### Minimum direct gaps of crystals of space group Pnma

We look at the minimum direct gaps of 6 crystals of space group Pnma. The numbers are calculated, not measured. The method is r2SCAN+rVV10, and the program is VASP 6.6.1. The atomic positions and cells had already been relaxed with PBE+D3(BJ). The column for mean atomic mass comes from the chemical formula alone.

| crystal | minimum direct gap (eV) | mean atomic mass (u) |
|---|---|---|
| BiSBr | 2.3 | 107.0 |
| BiSI | 2.1 | 122.6 |
| BiSCl | 2.2 | 92.2 |
| CuSbS2 | 1.2 | 62.4 |
| SbSI | 1.9 | 93.6 |
| CuPS2 | 0.5 | 39.7 |

Crystals with a larger minimum direct gap mostly have a higher mean atomic mass as well. This is a tendency, not a strict rule. One exception is BiSBr against BiSI. BiSBr has the larger minimum direct gap (2.3 eV against 2.1 eV). Yet its mean atomic mass is lower: 107.0 u against 122.6 u.